The following table contains calculated values: the change in volume per atom and density of states near the Fermi level of 17 manganese-doped crystals, obtained with PBEsol in the unnamed plane-wave code.

| crystal | crystal structure | defect | change in volume (%) | DOS within 0.4 eV of the Fermi level (states/eV per atom) |
|---|---|---|---|---|
| Nb3Ir | Pm-3n | Mn-doped, cell of 32 atoms | −1.1 | 0.782 |
| Nb4WMo3 | P4/mmm | Mn-doped, cell of 32 atoms | −0.8 | 0.670 |
| Ta2Ni | I4/mcm | Mn-doped, cell of 24 atoms | 0.1 | 0.928 |
| TiS | WC type | Mn-doped, cell of 36 atoms | −0.2 | 0.362 |
| NbW2Mo2C5 | P3m1 | Mn-doped, cell of 40 atoms | −1.1 | 0.297 |
| RuSi | CsCl type | Mn-doped, cell of 32 atoms | −1.0 | 0.170 |
| TiCo3 | Cu3Au type | Mn-doped, cell of 32 atoms | −1.3 | 1.310 |
| Ti3NbCN3 | R3m | Mn-doped, cell of 32 atoms | 0.1 | 0.427 |
| TiNbSi4 | F222 | Mn-doped, cell of 36 atoms | −1.1 | 0.343 |
| PdSe2 | Pa-3 | Mn-doped, cell of 24 atoms | −2.8 | 0.583 |
| SiGe2C | P3m1 | Mn-doped, cell of 32 atoms | 0.0 | 0.170 |
| LaRu4P12 | Im-3 | Mn-doped, cell of 34 atoms | −0.4 | 0.261 |
| ThWB4 | Cmmm | Mn-doped, cell of 24 atoms | −1.8 | 0.365 |
| V3Co | Pm-3n | Mn-doped, cell of 32 atoms | −0.6 | 1.099 |
| ScB2 | P6/mmm | Mn-doped, cell of 24 atoms | −4.1 | 0.254 |
| NbC | rock salt | Mn-doped, cell of 32 atoms | −1.1 | 0.411 |
| TiVGe4 | F222 | Mn-doped, cell of 36 atoms | 0.0 | 0.468 |

In this table, the change in volume per atom and the density of states near the Fermi level show no clear relation.